## Calculated maximum zone-centre phonon frequency without LO shift and elastic constant C33 of crystals that contain titanium

Calculated values of maximum zone-centre phonon frequency without LO shift and elastic constant C33 are given below for 15 crystals that contain titanium. All calculations were performed with EAM in LAMMPS 22 Jul 2025.

```json
[
  {"crystal": "TiAlCu2", "structure": "P4/mmm", "max. phonon at Γ, no LO shift (cm⁻¹)": 300.1, "C33 (GPa)": 85},
  {"crystal": "Ti2Al3", "structure": "R-3m", "max. phonon at Γ, no LO shift (cm⁻¹)": 272.5, "C33 (GPa)": 104},
  {"crystal": "TiTaAl5Co", "structure": "P4/mmm", "max. phonon at Γ, no LO shift (cm⁻¹)": 302.3, "C33 (GPa)": 116},
  {"crystal": "TiAlAg", "structure": "P3m1", "max. phonon at Γ, no LO shift (cm⁻¹)": 244.0, "C33 (GPa)": 123},
  {"crystal": "MgZr2Ti", "structure": "P4/mmm", "max. phonon at Γ, no LO shift (cm⁻¹)": 289.3, "C33 (GPa)": 125},
  {"crystal": "TiAl2Cu", "structure": "R3m", "max. phonon at Γ, no LO shift (cm⁻¹)": 292.3, "C33 (GPa)": 135},
  {"crystal": "ZrTiCu2", "structure": "P4mm", "max. phonon at Γ, no LO shift (cm⁻¹)": 280.5, "C33 (GPa)": 145},
  {"crystal": "TiTaCu", "structure": "P4/nmm", "max. phonon at Γ, no LO shift (cm⁻¹)": 243.2, "C33 (GPa)": 153},
  {"crystal": "TiCuW", "structure": "P4/nmm", "max. phonon at Γ, no LO shift (cm⁻¹)": 260.4, "C33 (GPa)": 187},
  {"crystal": "Ti2Cu3Ag", "structure": "P3m1", "max. phonon at Γ, no LO shift (cm⁻¹)": 271.7, "C33 (GPa)": 190},
  {"crystal": "TiFeNi3Pt3", "structure": "P-4m2", "max. phonon at Γ, no LO shift (cm⁻¹)": 274.9, "C33 (GPa)": 200},
  {"crystal": "TiMo3", "structure": "R-3m", "max. phonon at Γ, no LO shift (cm⁻¹)": 311.4, "C33 (GPa)": 357},
  {"crystal": "Ti4W5", "structure": "P-3m1", "max. phonon at Γ, no LO shift (cm⁻¹)": 297.7, "C33 (GPa)": 388},
  {"crystal": "TiPtMo2", "structure": "P4_2/mmc", "max. phonon at Γ, no LO shift (cm⁻¹)": 464.0, "C33 (GPa)": 406},
  {"crystal": "TiMo8", "structure": "I4/mmm", "max. phonon at Γ, no LO shift (cm⁻¹)": 279.7, "C33 (GPa)": 409}
]
```

At the top of the range in maximum zone-centre phonon frequency without LO shift stands TiPtMo2 with 464.0 cm⁻¹. At the bottom stands TiTaCu with 243.2 cm⁻¹. No consistent tendency links the maximum zone-centre phonon frequency without LO shift to the elastic constant C33 among the listed crystals. Among the listed crystals, 3 contain molybdenum. Their mean maximum zone-centre phonon frequency without LO shift is 351.7 cm⁻¹, compared with 277.4 cm⁻¹ for the rest.